## Lattice parameter b, volume per atom and lattice parameter c, calculated for crystals of space group I2_12_12_1

We calculated lattice parameter b, volume per atom and lattice parameter c for 6 crystals of space group I2_12_12_1 with PBE, running Quantum ESPRESSO. The values follow. Mean atomic masses come from the formulas, not from the calculations.

| crystal | b (Å) | volume per atom (Å³) | c (Å) | mean atomic mass (u) |
|---|---|---|---|---|
| InAgAsCl | 6.712 | 29.8 | 11.3213 | 83.27 |
| ZnCdSeS | 5.851 | 24.6 | 11.5341 | 72.21 |
| GaCuAsBr | 5.942 | 24.6 | 11.3811 | 72.02 |
| AlCuAsBr | 6.104 | 25.7 | 11.3915 | 61.34 |
| AlGaPN | 5.039 | 15.3 | 9.7530 | 35.42 |
| MgZnGeO4 | 7.136 | 12.6 | 7.2707 | 32.33 |

Broadly, mean atomic mass rises with volume per atom. An exception is AlCuAsBr. Its volume per atom, 25.7 Å³, is larger than that of ZnCdSeS, 24.6 Å³, but its mean atomic mass, 61.34 u, is lower than the 72.21 u of ZnCdSeS.

Averaged over the 3 crystals that contain arsenic, the volume per atom is 26.7 Å³, against 17.5 Å³ for the rest. The volume per atom is largest for InAgAsCl and smallest for MgZnGeO4.